## Surface energy and electron affinity of films with (010) faces that contain oxygen

The table below lists surface energy and electron affinity for 8 films with (010) faces that contain oxygen. These are calculated values, obtained with PBE using CP2K 2026.2.

| crystal | crystal structure | film | surface energy (J/m²) | electron affinity (eV) |
|---|---|---|---|---|
| Li2CuO2(010) | Immm | 3.7 Å | 0.62 | 2.2 |
| Ta2O5(010) | Pmmn | 13.0 Å | 0.67 | 4.3 |
| Na2ZnGeO4(010) | C2/m | 4.5 Å | 0.96 | 3.3 |
| YTaO4(010) | P2_1/c | 7.4 Å | 0.98 | 3.7 |
| SiGeO4(010) | P2_12_12 | 9.4 Å | 0.99 | 4.4 |
| SnSiO4(010) | Cmmm | 9.8 Å | 1.15 | 5.7 |
| SiO2(010) | Cc | 13.2 Å | 1.78 | 4.9 |
| ZrO2(010) | P2_1/c | 7.9 Å | 2.24 | 1.5 |

The surface energy is highest for ZrO2(010), with 2.24 J/m², and lowest for Li2CuO2(010), with 0.62 J/m². The surface energy does not say much about the electron affinity here. The two do not follow any clear pattern.